# Films that contain oxygen, calculated electron affinity, ionisation energy and band gap

The table lists the electron affinity, ionisation energy and band gap of 6 films that contain oxygen, calculated with B3LYP in the unnamed code. Before these calculations, the structures had been relaxed with PBE.

```
crystal	crystal structure	film	electron affinity (eV)	ionisation energy (eV)	band gap (eV)
CO2(001)	P4_12_12	8.5 Å	2.742	10.7	8.0
HfTiO4(100)	C2/m	12.2 Å	2.811	6.8	4.0
TaAlN2O(010)	Cc	9.2 Å	3.281	5.9	2.7
TiO2(001)	Pnma	18.1 Å	3.478	7.7	4.3
Zr3HfO8(010)	Immm	10.4 Å	3.779	8.2	4.4
V2Cd2O7(110)	C2/m	16.6 Å	4.047	8.3	4.3
```

The electron affinity ranges from 2.742 eV for CO2(001) to 4.047 eV for V2Cd2O7(110). Among the crystals listed, the ionisation energy gives no clear indication of the electron affinity.